For 17 crystals of two elements, the table gives the densities as calculated with PBE. The calculations were run in VASP 6.6.1. The mean atomic mass follows from the formula of each crystal, so it is known before any calculation is run. Volumes calculated with PBE tend to be slightly larger than measured ones, which makes the densities slightly too low.

```
crystal,mean atomic mass (u),density (g/cm³)
NbW4 (R-3m),166,16.716
CdAu3 (P6_3/mmc),176,15.742
Ta4Ge3 (R3m),135,12.851
LiAu (CsCl type),102,11.155
Pt3Te4 (R-3m),157,10.547
Ag2Bi3 (P-3m1),169,9.959
Cu2Ru (I4/mmm),76,9.932
ZnAg (R-3m),87,8.768
In4Au (Ccce),131,8.369
TiMo (Pmm2),72,7.418
GdO (zinc blende),87,7.374
Cu2Se (F-43m),69,6.990
AlNi (Pnma),43,5.772
SiGe4 (Imm2),64,4.542
Al4Ga (I4/mmm),36,3.510
NbAl12 (Im-3),32,3.075
Rb5Ag3 (P3m1),94,2.619
```

As a general tendency, the mean atomic mass and the density rise together: crystals whose mean atomic mass is higher usually have a higher density. This does not hold for Rb5Ag3 and Cu2Se. Although Rb5Ag3 has the higher mean atomic mass of the two (94 u against 69 u), its density is lower, at 2.619 g/cm³ against 6.990 g/cm³. That Rb5Ag3 is less dense than Cu2Se while having heavier atoms follows from the space they occupy. The volume per atom is 59.5 Å³ for Rb5Ag3 and 16.3 Å³ for Cu2Se, and because density is mean atomic mass over volume per atom, the larger volume makes Rb5Ag3 the less dense one. Compare NbW4 and Ag2Bi3: the mean atomic mass is nearly equal (166 u and 169 u), yet the density differs clearly (16.716 g/cm³ and 9.959 g/cm³).